## Computed values for crystals of space group C222: lattice parameter b and lattice parameter a

The following table gives calculated values for 9 crystals of space group C222: the lattice parameter b and lattice parameter a, obtained with r2SCAN+D3(BJ)-ATM in the unnamed code. The mean atomic mass is not a result of the calculations. It follows directly from the chemical formula.

\begin{tabular}{lrrr}
\hline
crystal & b (Å) & a (Å) & mean atomic mass (u) \\
\hline
W2MoSi6 & 7.913 & 4.5647 & 70.24 \\
W2MoGe6 & 8.304 & 4.7863 & 99.93 \\
TiNbSi3Ge & 8.645 & 4.8227 & 49.61 \\
Si2CO6 & 8.091 & 4.8685 & 18.24 \\
ZrTi2NbSi6Ge2 & 8.687 & 4.9071 & 49.47 \\
ZrTiSi3Ge & 8.798 & 4.9761 & 49.33 \\
Ge2CO6 & 8.471 & 5.0166 & 28.14 \\
Sn2CO6 & 9.009 & 5.3865 & 38.38 \\
Ge2Se6C & 12.090 & 6.3269 & 70.12 \\
\hline
\end{tabular}

The lattice parameter a mostly follows the lattice parameter b: crystals with a larger lattice parameter b generally show a larger lattice parameter a. Not every pair follows the tendency. ZrTi2NbSi6Ge2 has the larger lattice parameter b (8.687 Å, compared with 8.471 Å for Ge2CO6), yet its lattice parameter a is smaller (4.9071 Å, compared with 5.0166 Å). Consider Si2CO6 8.091 Å, Ge2CO6 8.471 Å, Sn2CO6 9.009 Å. Replacing one element with the next one down its group raises the lattice parameter b at every step.